## Calculated surface energy and mean nearest-neighbour distance of films that contain germanium

This table collects the calculated surface energy and mean nearest-neighbour distance of 16 films that contain germanium. UPET serves for all calculations, which use PET-MAD-S 1.6.

| crystal | crystal structure | film | surface energy (J/m²) | mean nearest-neighbour distance (Å) |
|---|---|---|---|---|
| GeSn2C(11-20) | R3m | 7.7 Å | 0.7 | 2.28 |
| Si2Ge2SnC(100) | Imm2 | 7.5 Å | 1.3 | 2.08 |
| TiSiGe(001) | P2/c | 4.2 Å | 1.8 | 2.48 |
| GeSnTeS(010) | Cm | 6.3 Å | 0.4 | 2.55 |
| SrNi2Ge2(100) | I4/mmm | 6.3 Å | 1.1 | 2.47 |
| PdPtSiGe(010) | Pmc2_1 | 18.3 Å | 1.6 | 2.45 |
| BeGeAs2(11-20) | R3m | 5.7 Å | 0.9 | 2.27 |
| Si6GeC(11-20) | P3m1 | 7.4 Å | 1.0 | 2.15 |
| MoSiGe(010) | Fdd2 | 4.4 Å | 1.8 | 2.52 |
| YGe(100) | Cmcm | 8.6 Å | 1.6 | 2.79 |
| ZrPtGe2(010) | Pmn2_1 | 12.4 Å | 1.2 | 2.59 |
| Cu2GeSe3(010) | Imm2 | 17.5 Å | 0.3 | 2.36 |
| HfTiSi2Ge2(100) | C2 | 4.4 Å | 1.3 | 2.55 |
| Ba2Ge(010) | Pnma | 10.9 Å | 0.5 | 3.26 |
| SiGeO4(010) | Pc | 21.2 Å | 1.6 | 1.65 |
| RhGe(100) | Pnma | 5.7 Å | 2.0 | 2.41 |

The table spans mean nearest-neighbour distance values between 1.65 Å, for SiGeO4(010), and 3.26 Å, for Ba2Ge(010). No systematic connection between mean nearest-neighbour distance and surface energy appears in these data. GeSnTeS(010) and MoSiGe(010) show that a similar mean nearest-neighbour distance (2.55 Å, 2.52 Å) does not imply a similar surface energy (0.4 J/m², 1.8 J/m²).